Point defects in crystals that contain indium compared by outward shift of the neighbours, gap between filled and empty levels and maximum shift of a host atom

For 8 point defects in crystals that contain indium, the outward shift of the neighbours, gap between filled and empty levels and maximum shift of a host atom were calculated with LDA, using VASP. The results are collected in the table that follows.

<table>
<tr><th>crystal</th><th>crystal structure</th><th>defect</th><th>mean outward shift of neighbours (Å)</th><th>gap between filled and empty levels (eV)</th><th>max. shift of a host atom (Å)</th></tr>
<tr><td>Ga2InAs3</td><td>Imm2</td><td>As vacancy (next to 3 Ga and 1 In), cell of 29 atoms</td><td>-0.233</td><td>0.0</td><td>0.992</td></tr>
<tr><td>Al2In3AsP4</td><td>R3m</td><td>In vacancy (next to 1 As and 3 P), cell of 29 atoms</td><td>-0.398</td><td>0.0</td><td>0.590</td></tr>
<tr><td>InAlSb2</td><td>P-4m2</td><td>In vacancy, cell of 31 atoms</td><td>-0.418</td><td>0.0</td><td>0.466</td></tr>
<tr><td>Al2GaInO6</td><td>Cm</td><td>In-on-Al antisite (site 2 of 2), cell of 30 atoms</td><td>0.176</td><td>2.6</td><td>0.317</td></tr>
<tr><td>ScInCu2O4</td><td>P-3m1</td><td>In-on-Cu antisite, cell of 32 atoms</td><td>0.158</td><td>0.5</td><td>0.248</td></tr>
<tr><td>AlIn3O6</td><td>R3</td><td>In-on-Al antisite, cell of 40 atoms</td><td>0.171</td><td>1.8</td><td>0.212</td></tr>
<tr><td>Lu3In2N5</td><td>C2/m</td><td>N vacancy (site 3 of 3), cell of 29 atoms</td><td>-0.006</td><td>0.0</td><td>0.127</td></tr>
<tr><td>AlGa2In2As5</td><td>Cm</td><td>Al-on-Ga antisite (site 2 of 2), cell of 30 atoms</td><td>0.006</td><td>0.4</td><td>0.008</td></tr>
</table>

Crystals with a larger outward shift of the neighbours tend, on the whole, to have a larger gap between filled and empty levels as well.